## Results for films that contain nitrogen: work function and density of states near the Fermi level

The following table holds results for 12 films that contain nitrogen, namely their work function and density of states near the Fermi level. These were computed with AM05 in SIESTA 5.4.2. The crystal structures used here were relaxed beforehand with PBEsol.

```
crystal          crystal structure                   film  work function (eV)  DOS within 0.2 eV of the Fermi level (states/eV per atom)
HfTiN(100)                  Pmn2_1                  7.8 Å                2.60                                                       0.77
Zr2AlN(10-10)             P6_3/mmc                  8.4 Å                3.30                                                       0.68
Ti2N(100)                 I4_1/amd                  4.1 Å                2.84                                                       0.56
TaN(10-10)               NiAs type                  5.1 Å                3.26                                                       0.53
HfTi2N3(110)                I4/mmm                  8.7 Å                2.29                                                       0.46
ZrN(110)                 rock salt                  6.4 Å                2.31                                                       0.44
Zr2NbC2N(10-10)              P-3m1                  8.4 Å                3.27                                                       0.42
Zr2VCN2(010)                  Imm2                  9.0 Å                2.68                                                       0.38
TiN(001)                 rock salt                 12.6 Å                2.75                                                       0.34
HfTaCrN3(010)                 Imm2                  8.7 Å                2.77                                                       0.29
Hf3C2N(010)                   Immm                  6.8 Å                2.99                                                       0.24
Zr4SN4O(001)                     –  8 Å, S at the surface                4.50                                                       0.09
```

There is no clear connection here between the density of states near the Fermi level and the work function. Of the crystals in the table, HfTiN(100) has the highest density of states near the Fermi level, at 0.77 states/eV per atom, and Zr4SN4O(001) has the lowest, at 0.09 states/eV per atom.